**Crystals that contain rubidium: net spin moment per atom, degree of spin polarisation near the Fermi level and Fermi velocity**

This entry holds the net spin moment per atom, degree of spin polarisation near the Fermi level and Fermi velocity of 7 crystals that contain rubidium, as calculated with PBEsol in VASP.

| crystal | structure | net moment per atom (μB) | degree of spin polarisation (%) | mean Fermi velocity (×10⁵ m/s) |
|---|---|---|---|---|
| RbSmTe2 | R-3m | 1.253 | 96.7 | 0.7 |
| RbSmS2 | R-3m | 1.250 | 100.0 | 0.6 |
| RbMnTe2 | I-4m2 | 1.000 | 100.0 | 3.9 |
| RbNdTe2 | R-3m | 0.750 | 99.7 | 0.5 |
| RbVO2 | P4/mmm | 0.500 | 100.0 | 1.5 |
| RbTiSeO | Pmm2 | 0.250 | 97.0 | 1.9 |
| RbCeSeO | Pmm2 | 0.248 | 97.8 | 0.4 |

The Fermi velocity is highest for RbMnTe2, with 3.9 ×10⁵ m/s, and lowest for RbCeSeO, with 0.4 ×10⁵ m/s. In this table I see no clear relation between degree of spin polarisation near the Fermi level and Fermi velocity.